Crystals of two elements: Debye temperature, bulk modulus, mean nearest-neighbour distance and Poisson's ratio

Using UPET 0.3.1 with PET-OMat-S, we computed the Debye temperature, bulk modulus, mean nearest-neighbour distance and Poisson's ratio of 16 crystals of two elements. The table gives the values.

| crystal | elastic Debye temperature (K) | bulk modulus (GPa) | mean nearest-neighbour distance (Å) | Poisson's ratio |
|---|---|---|---|---|
| V2W (I4/mmm) | 268 | 206 | 2.644 | 0.4065 |
| ZrAg (R-3m) | 182 | 84 | 3.019 | 0.4013 |
| PdPt (P4/mmm) | 225 | 204 | 2.791 | 0.3979 |
| TaFe (CsCl type) | 288 | 207 | 2.653 | 0.3688 |
| NiAg (P4/mmm) | 298 | 132 | 2.700 | 0.3456 |
| Ti3Co (P4/mmm) | 409 | 128 | 2.646 | 0.3233 |
| Al5Co (P2/m) | 471 | 100 | 2.615 | 0.3080 |
| CuRu3 (Pmm2) | 441 | 254 | 2.613 | 0.3072 |
| ScNi2 (cubic Laves) | 437 | 143 | 2.578 | 0.3030 |
| ZnSe (zinc blende) | 270 | 56 | 2.485 | 0.2863 |
| Mn3Ge (Pm-3n) | 467 | 157 | 2.339 | 0.2687 |
| Ta3Si5 (Pmmm) | 426 | 165 | 2.573 | 0.2600 |
| AlSb (wurtzite) | 278 | 47 | 2.696 | 0.2505 |
| Si5Ge7 (C2) | 396 | 62 | 2.432 | 0.1912 |
| Co2Rh (C2/m) | 427 | 108 | 2.499 | 0.1739 |
| ZrBe12 (I4/mmm) | 1037 | 118 | 2.185 | 0.1120 |

In most cases, the crystals with the larger mean nearest-neighbour distance also showed the higher Poisson's ratio. AlSb and CuRu3 went against the tendency. The mean nearest-neighbour distance was larger for AlSb (2.696 Å) than for CuRu3 (2.613 Å), while the Poisson's ratio of AlSb (0.2505) was lower than that of CuRu3 (0.3072). Another case that did not fit was NiAg compared with V2W. With 2.700 Å, NiAg had the larger mean nearest-neighbour distance of the two (V2W: 2.644 Å). Its Poisson's ratio, however, was lower, with 0.3456 for NiAg and 0.4065 for V2W.